**Calculated minimum direct gap and lattice parameter a for crystals of space group P3m1**

I ran r2SCAN+D3(BJ) calculations in the unnamed code for 10 crystals of space group P3m1. The table gives their minimum direct gap and lattice parameter a. Unlike the other columns, the mean atomic mass is fixed by the formula.

| crystal | minimum direct gap (eV) | mean atomic mass (u) | a (Å) |
|---|---|---|---|
| LiPO2 | 2.558 | 17.48 | 3.48 |
| ScInS3 | 2.008 | 51.19 | 3.91 |
| AlAgSe2 | 1.645 | 73.20 | 3.69 |
| AlGaTe2 | 1.533 | 87.98 | 4.07 |
| Mo2SeS3 | 0.999 | 61.18 | 3.20 |
| Zn5CdTe5Se | 0.930 | 96.36 | 4.28 |
| W4TeS7 | 0.929 | 90.62 | 3.21 |
| Zn5CdTe5S | 0.749 | 92.45 | 4.25 |
| Hf4TiSe8S2 | 0.391 | 97.18 | 3.69 |
| Zn5CdTe5O | 0.284 | 91.11 | 4.23 |

The minimum direct gap ranges from 0.284 eV for Zn5CdTe5O to 2.558 eV for LiPO2. Mean atomic mass and minimum direct gap mostly move in opposite directions. Where the mean atomic mass is higher, the minimum direct gap is usually smaller. Against this, Zn5CdTe5Se has a higher mean atomic mass than Zn5CdTe5O (96.36 u against 91.11 u). Its minimum direct gap, 0.930 eV, is larger than that of Zn5CdTe5O, 0.284 eV. 3 crystals in the table contain cadmium. Their mean minimum direct gap is 0.654 eV, against 1.438 eV for the others. Moving one element down its group, we get Zn5CdTe5O 0.284 eV, Zn5CdTe5S 0.749 eV, Zn5CdTe5Se 0.930 eV. The minimum direct gap is higher at each step.

Whether every crystal here can be made is a separate question. These calculations do not answer it, and some of the crystals exist only on paper.